### Computed distance to the site's neighbours and change in volume per atom of point defects in crystals that contain aluminium

This table covers 11 point defects in crystals that contain aluminium. Its columns show the distance to the site's neighbours and change in volume per atom. Each value is the result of a calculation with PET-OMat-S, done in UPET.

```
crystal	crystal structure	defect	mean distance to neighbours (Å)	change in volume (%)
Zr3Al4C6	R-3m	16.7% P	2.6258	6.7
LiAlH4	P-43m	Cd-doped, cell of 48 atoms	1.8461	2.9
MnAl	CsCl type	Cd-doped, cell of 32 atoms	2.6427	2.7
Ti2Al3Co3	R3m	8.33% Cd	2.8706	1.5
Al2SiO5	P-1	Ge-doped, cell of 32 atoms	1.7641	1.4
Ti2AlC	P6_3/mmc	B-doped, cell of 32 atoms	2.1561	1.0
Al10WMo	P312	10% Zn	2.7889	0.2
Al5GaAs2P4	P3m1	5% Zn	2.4242	0.0
Sc3Al2N5	R-3m	6.67% O	2.2300	0.0
Al2GaInP4	Cm	12.5% Si	2.3061	-0.7
ScAlInN3	P3m1	Ti-doped, −1.5% biaxial strain in the (0001) plane, cell of 24 atoms	2.1962	-0.8
```

The change in volume per atom ranges from -0.8 % for Ti-doped ScAlInN3 up to 6.7 % for Zr3Al4C6 with 16.7% P. In this set, the change in volume per atom does not track the distance to the site's neighbours. The two seem unrelated. Zr3Al4C6 with 16.7% P and Cd-doped MnAl nearly match in distance to the site's neighbours (2.6258 Å and 2.6427 Å). Their change in volume per atom values, 6.7 % and 2.7 %, are far apart.